Here you find 15 films with (11-20) faces, each with its surface energy and mean nearest-neighbour distance. These numbers come from PET-MAD-S 1.6 calculations run in UPET 0.3.1.

| crystal | crystal structure | film | surface energy (J/m²) | mean nearest-neighbour distance (Å) |
|---|---|---|---|---|
| HfTa(11-20) | R-3m | 6.1 Å | 2.2 | 2.839 |
| TiNbC2(11-20) | R-3m | 4.6 Å | 3.9 | 2.144 |
| SnPb2Se3(11-20) | P-3m1 | 4.3 Å | 0.2 | 2.780 |
| PdPtF6(11-20) | R-3 | 7.9 Å | 0.7 | 1.946 |
| InAg3(11-20) | P-6m2 | 6.1 Å | 0.7 | 2.813 |
| Pb3SeS2(11-20) | P-3m1 | 8.6 Å | 0.3 | 2.756 |
| MgZnSe2(11-20) | P3m1 | 6.2 Å | 0.5 | 2.435 |
| IrRu(11-20) | WC type | 6.8 Å | 3.3 | 2.578 |
| AlIn4As5(11-20) | R3m | 8.5 Å | 0.6 | 2.564 |
| SiGe2C(11-20) | P3m1 | 7.0 Å | 0.7 | 2.077 |
| Na2Li2TeSe(11-20) | R3m | 11.8 Å | 0.3 | 2.744 |
| Na3Ag2Cl5(11-20) | R-3m | 8.1 Å | 0.4 | 2.665 |
| GaP(11-20) | wurtzite | 7.8 Å | 0.8 | 2.320 |
| Ag3Pd(11-20) | P-6m2 | 7.1 Å | 1.2 | 2.760 |
| Al3Ga2SbAs4(11-20) | R3m | 4.1 Å | 0.6 | 2.418 |

Looking at the surface energy column, the values range from 0.2 J/m² for SnPb2Se3(11-20) up to 3.9 J/m² for TiNbC2(11-20). If you sort the crystals by surface energy, the mean nearest-neighbour distance does not rise or fall in any clear pattern. The 4 crystals that contain selenium have a mean surface energy of 0.3 J/m², while the others average 1.4 J/m².